Crystals of two elements compared by volumes per atom

Below are volumes per atom of 9 crystals of two elements. None of the values is measured. They were computed in VASP 6.6.1 with PBE+D3(BJ). Unlike the other columns, the mean atomic mass is taken from the formula.

```
crystal,mean atomic mass (u),volume per atom (Å³)
NiO (CsCl type),37.3,8.49
SnO2 (rutile),50.2,12.40
MgRh (CsCl type),63.6,14.51
HfSi2 (Cmcm),78.2,15.81
VS2 (CdI2 type),38.4,15.98
BaO2 (I4/mmm),56.4,16.94
Al2Pt (antifluorite),83.0,16.97
WSe2 (Cm),113.9,19.85
Ca3Lu (Cu3Au type),73.8,36.80
```

No crystal here exceeds Ca3Lu in volume per atom, at 36.80 Å³. None falls below NiO, at 8.49 Å³. Sorting by volume per atom roughly sorts by mean atomic mass too. The crystals with a larger volume per atom mostly show a higher mean atomic mass. VS2 and MgRh form an exception. VS2 has a larger volume per atom (15.98 Å³ against 14.51 Å³). Its mean atomic mass is lower all the same (38.4 u against 63.6 u). BaO2 and HfSi2 form another exception. BaO2 has the larger volume per atom, at 16.94 Å³ against 15.81 Å³. Yet its mean atomic mass is lower, at 56.4 u against 78.2 u.